**Volume per atom, net spin moment per atom and Fermi velocity of crystals of space group I4/mmm**

For 9 crystals of space group I4/mmm, volume per atom, net spin moment per atom and Fermi velocity as calculated with PBE using GPAW 26.7.0.

| crystal | volume per atom (Å³) | net moment per atom (μB) | mean Fermi velocity (×10⁵ m/s) |
|---|---|---|---|
| MnCo2Ni | 11.38 | 1.66 | 1.9 |
| Co2NiPt | 12.27 | 1.17 | 3.1 |
| MnGaNi2 | 12.20 | 1.03 | 4.6 |
| Co2NiCu | 11.22 | 0.99 | 2.6 |
| InCo2Ni | 13.18 | 0.82 | 2.2 |
| CoCu2 | 11.69 | 0.54 | 3.6 |
| LiTlRu2 | 15.84 | 0.53 | 3.8 |
| VAl2 | 14.93 | 0.22 | 2.8 |
| TiAu2 | 17.32 | 0.13 | 2.3 |

Net spin moment per atom is largest for MnCo2Ni (1.66 μB) and smallest for TiAu2 (0.13 μB). On the whole, the larger the net spin moment per atom, the smaller the volume per atom.

An exception is Co2NiPt: its net spin moment per atom is larger than that of Co2NiCu (1.17 μB against 0.99 μB), yet its volume per atom is larger (12.27 Å³ against 11.22 Å³). For CoCu2 and LiTlRu2, net spin moment per atom is nearly equal at 0.54 μB and 0.53 μB, yet volume per atom is 11.69 Å³ and 15.84 Å³. The 5 crystals that contain nickel have a mean net spin moment per atom of 1.13 μB, the others 0.36 μB. Densities here are likely slightly too low, since PBE usually overestimates volumes slightly.